## Results for sheets that contain chlorine: electron affinity and minimum direct gap

I ran HSE06@PBE calculations in GPAW for 14 sheets that contain chlorine, and the table gives the resulting electron affinity and minimum direct gap. All structures had been relaxed with PBE+D3(BJ) first, and the calculations here were done on those.

```
crystal                    form  electron affinity (eV)  minimum direct gap (eV)
CdCl2                  3 layers                     4.0                     4.94
ZnCl2                  3 layers                     3.3                     5.43
NaNbCl6                2 layers                     4.7                     3.91
YCl3               single layer                     2.7                     6.62
AlClO                  2 layers                     1.6                     7.47
AlCl3                  3 layers                     2.1                     6.79
CaMgCl4                2 layers                     2.2                     6.89
GaTeCl             single layer                     4.0                     3.26
Ga2Te2ICl              2 layers                     3.8                     2.55
LiGaCl4                3 layers                     4.2                     4.62
LiBiCl4                2 layers                     4.3                     4.05
ZnCd2Cl6           single layer                     3.5                     5.37
CaCl2      parallel, Cl over Cl                     1.8                     7.35
MgCl2                  2 layers                     1.9                     7.31
```

Crystals with a larger minimum direct gap mostly had a smaller electron affinity. This did not hold for LiGaCl4 compared with Ga2Te2ICl. With a larger minimum direct gap of 4.62 eV against 2.55 eV, LiGaCl4 still had a larger electron affinity, 4.2 eV against 3.8 eV. Averaged over the 3 crystals that contain gallium, the electron affinity was 4.0 eV. For the others the mean was 2.9 eV.